## Calculated values: density of states near the Fermi level and maximum shift of a host atom of nitrogen interstitials

Calculation setup: r2SCAN, code VASP. The table gives density of states near the Fermi level and maximum shift of a host atom for 9 nitrogen interstitials.

```
crystal     crystal structure                            defect  DOS within 0.4 eV of the Fermi level (states/eV per atom)  max. shift of a host atom (Å)
Cu                        hcp  N interstitial, cell of 37 atoms                                                      0.269                            0.1
ScAl3              Cu3Au type  N interstitial, cell of 33 atoms                                                      0.328                            0.1
AlNiCu                   P3m1  N interstitial, cell of 28 atoms                                                      0.543                            0.1
Hf4CN3                  Pm-3m  N interstitial, cell of 33 atoms                                                      0.242                            0.2
Hf4BN3                  Pm-3m  N interstitial, cell of 33 atoms                                                      0.231                            0.3
HfTiMo2Si4                 Pm  N interstitial, cell of 33 atoms                                                      0.502                            0.4
MgHf2IN3               P4/mmm  N interstitial, cell of 29 atoms                                                      0.120                            0.5
ScN                 rock salt  N interstitial, cell of 33 atoms                                                      0.153                            0.6
HfN                 NiAs type  N interstitial, cell of 37 atoms                                                      0.212                            0.7
```

- Crystals with a larger maximum shift of a host atom tend to have a lower density of states near the Fermi level, though not without exceptions.
- The tendency breaks for the N interstitial in HfTiMo2Si4 and the N interstitial in Cu. Although the maximum shift of a host atom of the N interstitial in HfTiMo2Si4 (0.4 Å) is larger than that of the N interstitial in Cu (0.1 Å), the density of states near the Fermi level of the N interstitial in HfTiMo2Si4 (0.502 states/eV per atom) is higher than that of the N interstitial in Cu (0.269 states/eV per atom).
- Density of states near the Fermi level ranges from 0.120 states/eV per atom for the N interstitial in MgHf2IN3 to 0.543 states/eV per atom for the N interstitial in AlNiCu.
- For the 5 entries that contain nitrogen, the average density of states near the Fermi level comes to 0.192 states/eV per atom, and for the remainder to 0.411 states/eV per atom.